## Calculated gap between filled and empty levels and change in volume per atom of tellurium-doped crystals

In this exercise we work with 14 tellurium-doped crystals, whose gap between filled and empty levels and change in volume per atom were computed at the r2SCAN+D3(BJ) level in the unnamed plane-wave code.

```
crystal      crystal structure                      defect  gap between filled and empty levels (eV)  change in volume (%)
Bi4Se3                    R-3m  Te-doped, cell of 28 atoms                                     0.000                  1.30
K3I2Cl                   P-3m1  Te-doped, cell of 24 atoms                                     0.000                  0.14
In2S3                     R-3c  Te-doped, cell of 40 atoms                                     0.000                  1.60
BiI                        P-1  Te-doped, cell of 32 atoms                                     0.016                 −1.08
Zr2Hf3Se10               P-3m1  Te-doped, cell of 45 atoms                                     0.439                  0.90
WMoSe2S2                  P3m1  Te-doped, cell of 48 atoms                                     0.694                  0.86
WSeS                     P-6m2  Te-doped, cell of 48 atoms                                     0.782                  0.90
InSe                     P-6m2  Te-doped, cell of 32 atoms                                     0.822                  1.54
MoSe2                 P6_3/mmc  Te-doped, cell of 24 atoms                                     0.956                  1.76
W2Se3S                    P3m1  Te-doped, cell of 24 atoms                                     0.958                  1.73
Al3Ga5Se4S4               P3m1  Te-doped, cell of 48 atoms                                     1.152                  1.93
HfS3                    P2_1/m  Te-doped, cell of 32 atoms                                     1.182                  2.52
Zn5HgSeS5                 P3m1  Te-doped, cell of 48 atoms                                     1.453                  1.69
ZnS                        R3m  Te-doped, cell of 30 atoms                                     2.405                  2.66
```

Gap between filled and empty levels and change in volume per atom tend to move together here, a larger gap between filled and empty levels mostly coming with a larger change in volume per atom. Te-doped WMoSe2S2 runs against this trend. Its gap between filled and empty levels is larger than that of Te-doped In2S3 (0.694 eV against 0.000 eV), yet its change in volume per atom is smaller (0.86 % against 1.60 %). Averaged over the 8 crystals that contain sulfur, the gap between filled and empty levels comes to 1.078 eV, compared with 0.372 eV for the rest.